# On the band gap, formation energy and volume per atom of crystals of space group I-4

The following table gathers calculated band gap, formation energy and volume per atom for 15 crystals of space group I-4. The calculations were performed in the unnamed code at the r2SCAN level. The column giving the mean atomic mass is derived from the formula, not from the calculations.

| crystal | mean atomic mass (u) | band gap (eV) | formation energy (eV/atom) | volume per atom (Å³) |
|---|---|---|---|---|
| Cu2HgSnS4 | 72 | 0.000 | -0.4019 | 21.320 |
| LiIn2CuSe4 | 77 | 0.819 | -0.8014 | 25.335 |
| ZnSnPbSe4 | 101 | 0.864 | -0.4922 | 31.490 |
| TiZnCu2S4 | 46 | 0.886 | -0.9252 | 18.835 |
| LiIn2CuTe4 | 101 | 1.014 | -0.5702 | 31.670 |
| AlGaAg2Te4 | 103 | 1.162 | -0.3894 | 30.717 |
| BeCd4Se5 | 85 | 1.487 | -0.7801 | 25.976 |
| InCu2BS4 | 48 | 1.558 | -0.5354 | 17.464 |
| ZnAlGaSiAs4 | 61 | 1.601 | -0.4100 | 22.143 |
| AlIn2BN4 | 40 | 1.803 | -0.5715 | 11.152 |
| GaAgSnS4 | 61 | 1.874 | -0.5697 | 24.281 |
| Ga2CdS4 | 54 | 2.724 | -0.8685 | 22.852 |
| AgSiBO4 | 30 | 3.075 | -2.2192 | 11.207 |
| Sr2SiGeN4 | 41 | 4.005 | -1.0195 | 13.710 |
| ZrHfSi2O8 | 38 | 4.830 | -3.3680 | 9.779 |

On the whole, crystals with a larger band gap have a lower mean atomic mass, though the tendency is not without exceptions. The tendency does not hold for AlGaAg2Te4 and Cu2HgSnS4. Although the band gap of AlGaAg2Te4 is larger (1.162 eV as against 0.000 eV), its mean atomic mass of 103 u is higher than the 72 u of Cu2HgSnS4. A mean band gap of 3.378 eV is found for the 4 crystals that contain silicon, and one of 1.290 eV for the remaining crystals.